### Results for crystals that contain titanium: maximum atomic spin moment and volume per atom

This table gives calculated values of the maximum atomic spin moment and volume per atom for 12 crystals that contain titanium. All values come from PBE calculations run in the unnamed code.

| crystal | max. spin moment of an atom (μB) | volume per atom (Å³) |
|---|---|---|
| ZrTi3W4Si8 (Pm) | 0.1 | 14.9 |
| Ti2MnB6 (R-3m) | 2.2 | 8.3 |
| YTiSi (P4/nmm) | 0.2 | 20.6 |
| ZrTi2VO8 (C222) | 0.7 | 12.2 |
| TiPbN2 (P-6m2) | 0.7 | 15.5 |
| TiVW2O8 (Immm) | 1.3 | 10.9 |
| KTi2TaO6 (P4mm) | 0.9 | 14.3 |
| BaSrTiRuO6 (P4/nmm) | 0.6 | 12.6 |
| HfTiNi2O6 (R3) | 1.5 | 10.9 |
| Ti2TaVO8 (P1) | 1.3 | 11.0 |
| KTi2FeO6 (P4/mmm) | 3.8 | 11.6 |
| Zr2TiS6 (Immm) | 0.2 | 19.6 |

As a tendency, a crystal with a larger maximum atomic spin moment has a smaller volume per atom. KTi2FeO6 and TiVW2O8 go against this tendency. The maximum atomic spin moment is 3.8 μB for KTi2FeO6 and 1.3 μB for TiVW2O8, so it is larger for KTi2FeO6, but the volume per atom of KTi2FeO6 is larger: 11.6 Å³ compared with 10.9 Å³.

On average, the volume per atom is 11.9 Å³ for the 7 crystals that contain oxygen. For the remaining crystals it is 15.8 Å³. The volume per atom ranges from 8.3 Å³ for Ti2MnB6 to 20.6 Å³ for YTiSi.